For 9 point defects in crystals that contain carbon, the table gives the change in volume per atom and distance to the site's neighbours. The calculations used PBE as implemented in VASP.

```
crystal,crystal structure,defect,change in volume (%),mean distance to neighbours (Å)
Si3GeC6,Cm,8.33% Ga,0.37,2.12
Si2GeC,R3m,"Sb-doped, cell of 32 atoms",4.80,2.32
SiC,P6_3mc,16.7% P,-1.11,1.86
Ti3NbCN3,R3m,16.7% O,0.61,2.22
Hf2Ti2CN,Pm,25% V,-4.53,2.09
Si7C,P-43m,"B-doped, cell of 32 atoms",0.97,2.10
TiTaC2,R-3m,"Cl-doped, cell of 28 atoms",3.80,2.47
VWC2,Pmm2,12.5% B,1.27,2.21
SnC,P6_3mc,16.7% Ga,-3.26,2.12
```

The change in volume per atom ranges from -4.53 % for Hf2Ti2CN with 25% V to 4.80 % for Sb-doped Si2GeC. The distance to the site's neighbours and the change in volume per atom tend to rise together.

Compare Si3GeC6 with 8.33% Ga and B-doped Si7C. The distance to the site's neighbours is 2.12 Å for Si3GeC6 with 8.33% Ga and 2.10 Å for B-doped Si7C. The change in volume per atom of Si3GeC6 with 8.33% Ga, 0.37 %, is nevertheless smaller than that of B-doped Si7C, 0.97 %. The distance to the site's neighbours of Hf2Ti2CN with 25% V (2.09 Å) is close to that of B-doped Si7C (2.10 Å). The change in volume per atom, however, is -4.53 % for Hf2Ti2CN with 25% V and 0.97 % for B-doped Si7C.